## Calculated gap between filled and empty levels and maximum atomic spin moment of point defects in crystals that contain sulfur

For 10 point defects in crystals that contain sulfur, the gap between filled and empty levels and maximum atomic spin moment were calculated with rVV10, using VASP. The results are gathered in the table below.

| crystal | crystal structure | defect | gap between filled and empty levels (eV) | max. spin moment of an atom (μB) |
|---|---|---|---|---|
| ZrS3 | P2_1/m | 25% V, +2% biaxial strain in the (001) plane | 0.637 | 1.124 |
| S | P3_2 | close pair of Co dopants, cell of 27 atoms | 0.391 | 1.564 |
| MnSbS3 | R-3 | S vacancy, cell of 29 atoms | 0.211 | 3.274 |
| GeSnS3 | P2_1/c | Bi-doped, cell of 40 atoms | 0.208 | 0.296 |
| Ge2SeS | P2_1/m | Al-doped, cell of 32 atoms | 0.180 | 0.123 |
| CoC2S2N2 | C2/m | C-on-S antisite, cell of 28 atoms | 0.077 | 1.373 |
| NiPS3 | C2/m | S vacancy (site 2 of 2), cell of 29 atoms | 0.072 | 1.135 |
| MoTeS | P3m1 | S vacancy (site 3 of 4), cell of 35 atoms | 0.000 | 0.520 |
| CrMoS4 | P-6m2 | 25% As | 0.000 | 0.970 |
| WMo3Te4S4 | P3m1 | Fe-doped, cell of 36 atoms | 0.000 | 1.444 |

The maximum atomic spin moment is almost the same for ZrS3 with 25% V and the S vacancy in NiPS3, at 1.124 μB and 1.135 μB. Their gaps between filled and empty levels, 0.637 eV and 0.072 eV, differ clearly. Knowing the maximum atomic spin moment of a crystal here tells us little about its gap between filled and empty levels. Among the crystals, 3 contain molybdenum. Their mean gap between filled and empty levels is 0.000 eV, against 0.254 eV for the other crystals.